# Crystals that contain indium: band gap, mean nearest-neighbour distance and density

Each row of the table belongs to one of 10 crystals that contain indium and shows its band gap, mean nearest-neighbour distance and density, as SIESTA calculates them with LDA.

```
crystal     structure  band gap (eV)  mean nearest-neighbour distance (Å)  density (g/cm³)
Ga2InN3         I-4m2          0.899                                 1.98              6.6
AlIn3N4          P3m1          0.422                                 2.04              6.3
InBAs2            R3m          0.000                                 2.22              5.6
Ga2InP3          P3m1          0.973                                 2.37              4.5
AlIn4P5           R3m          1.018                                 2.48              4.4
AlIn3SbP3        Amm2          0.352                                 2.48              4.7
In4SbAs3           Cm          0.000                                 2.65              5.7
InPd5            Pmm2          0.000                                 2.68             11.8
InW         CsCl type          0.000                                 2.82             14.3
InCd3      Cu3Au type          0.000                                 3.09              9.0
```

In most cases, a crystal with a larger band gap shows a lower density. The tendency does not hold for Ga2InN3 and InBAs2. Although Ga2InN3 has a larger band gap (0.899 eV against 0.000 eV), its density is higher than that of InBAs2 (6.6 g/cm³ against 5.6 g/cm³). The 3 crystals that contain phosphorus have a mean band gap of 0.781 eV, the others a mean of 0.189 eV. LDA usually gives band gaps that are smaller than the measured values. Compared with measurements, LDA usually gives slightly smaller volumes and therefore slightly higher densities.